# Table of surface energy, mean nearest-neighbour distance, density of states near the Fermi level and work function for films that contain bismuth

This entry lists 10 films that contain bismuth together with their surface energy, mean nearest-neighbour distance, density of states near the Fermi level and work function, which I obtained from r2SCAN calculations in VASP 6.6.1.

```
crystal          crystal structure    film  surface energy (J/m²)  mean nearest-neighbour distance (Å)  DOS within 0.2 eV of the Fermi level (states/eV per atom)  work function (eV)
Ni2BiAs(11-20)               P-6m2   7.6 Å                   0.81                                 2.41                                                      0.615               4.626
GaNiIrBi(100)               Pmn2_1   3.9 Å                   0.84                                 2.42                                                      0.544               4.065
InNi3Bi(11-20)               P-6m2   4.3 Å                   0.76                                 2.51                                                      0.835               4.157
Ni3Sn2Bi2(001)                C2/m  10.5 Å                   0.43                                 2.57                                                      0.481               4.233
La2BiN(100)                 P4/nmm   7.2 Å                   0.95                                 2.59                                                      0.261               2.869
CuAuSnBi(11-20)               P3m1   8.7 Å                   0.62                                 2.67                                                      0.412               4.481
AgPtBi2(10-10)               P-3m1  11.5 Å                   0.62                                 2.80                                                      0.406               4.144
LuBi(001)                rock salt  18.4 Å                   0.54                                 3.07                                                      0.082               4.026
CaBi2(001)                    Cmcm   9.0 Å                   0.48                                 3.12                                                      0.482               3.716
LaBi(001)                rock salt  19.7 Å                   0.51                                 3.30                                                      0.067               3.790
```

In this set the density of states near the Fermi level is lowest for LaBi(001) (0.067 states/eV per atom) and highest for InNi3Bi(11-20) (0.835 states/eV per atom). Crystals with a larger mean nearest-neighbour distance mostly have a lower density of states near the Fermi level, though not without exceptions. Compare CaBi2(001) with La2BiN(100): the first has the larger mean nearest-neighbour distance (3.12 Å against 2.59 Å) and still the higher density of states near the Fermi level (0.482 states/eV per atom against 0.261 states/eV per atom). Averaged over the 4 crystals that contain nickel, the density of states near the Fermi level is 0.619 states/eV per atom. For the rest it is 0.285 states/eV per atom.